Here we compare 6 films that contain nickel by their density of states near the Fermi level and net spin moment per atom. The values are not measured but calculated, with PW91 in SIESTA. The geometries were not relaxed with the method used here but beforehand with PBE.

| crystal | crystal structure | film | DOS within 0.2 eV of the Fermi level (states/eV per atom) | net moment per atom (μB) |
|---|---|---|---|---|
| La2NiS4(100) | I4/mmm | 4.7 Å | 0.72 | 0.143 |
| NiPd(11-20) | R-3m | 8.1 Å | 1.69 | 0.556 |
| Ni3Pt(111) | Cu3Au type | 8.4 Å | 1.66 | 0.674 |
| Fe2Ni9Pt(0001) | P-3m1 | 18.6 Å | 1.12 | 1.021 |
| MnCoNi2(110) | Pmmm | 8.3 Å | 1.05 | 1.651 |
| FeCoNi(11-20) | P3m1 | 5.0 Å | 1.22 | 1.789 |

In this table, net spin moment per atom and density of states near the Fermi level show no clear relation to each other. The density of states near the Fermi level ranges from 0.72 states/eV per atom for La2NiS4(100) to 1.69 states/eV per atom for NiPd(11-20).